This table lists the ionisation energy, mean nearest-neighbour distance and electron affinity of 13 films that contain indium. All values were calculated with PBEsol in VASP 6.6.1.

| crystal | crystal structure | film | ionisation energy (eV) | mean nearest-neighbour distance (Å) | electron affinity (eV) |
|---|---|---|---|---|---|
| Sc2InN3(001) | Immm | 9.6 Å | 3.793 | 2.140 | 3.1 |
| In2BiP(110) | – | 8 Å, Bi at the surface | 3.602 | 2.589 | 3.5 |
| InBi(110) | zinc blende | 9.5 Å | 4.154 | 2.899 | 4.0 |
| Ga5InAs6(10-10) | P31m | 18.2 Å | 4.901 | 2.452 | 4.1 |
| AlGaInP3(010) | Imm2 | 7.9 Å | 5.375 | 2.373 | 4.2 |
| Ga2In2AsP2N(11-20) | – | 8 Å, N at the surface | 5.227 | 2.193 | 4.3 |
| AlGa2InO6(100) | – | 12 Å, In at the surface | 6.640 | 1.866 | 4.3 |
| GaIn3Te4(100) | I-42m | 8.3 Å | 4.958 | 2.841 | 4.5 |
| AlIn2N3(010) | Imm2 | 20.3 Å | 5.181 | 1.975 | 4.6 |
| AlGaIn3As5(11-20) | R3m | 6.3 Å | 5.053 | 2.520 | 4.7 |
| Al2Ga2InP5(100) | Imm2 | 5.9 Å | 5.228 | 2.370 | 5.1 |
| In2O3(0001) | R-3c | 14.6 Å | 6.417 | 2.098 | 5.2 |
| AlIn2Cu3O6(100) | C2/m | 14.1 Å | 5.706 | 1.870 | 5.5 |

InBi(110) has the largest mean nearest-neighbour distance in the table, at 2.899 Å. AlGa2InO6(100) has the smallest mean nearest-neighbour distance, at 1.866 Å. Compare the mean nearest-neighbour distance with the ionisation energy. On the whole, a larger mean nearest-neighbour distance comes with a lower ionisation energy. Compare AlGaIn3As5(11-20) with Sc2InN3(001). The mean nearest-neighbour distance is 2.520 Å for AlGaIn3As5(11-20) and 2.140 Å for Sc2InN3(001). By the tendency, you would expect the opposite of what we find: the ionisation energy of AlGaIn3As5(11-20) is higher, 5.053 eV against 3.793 eV.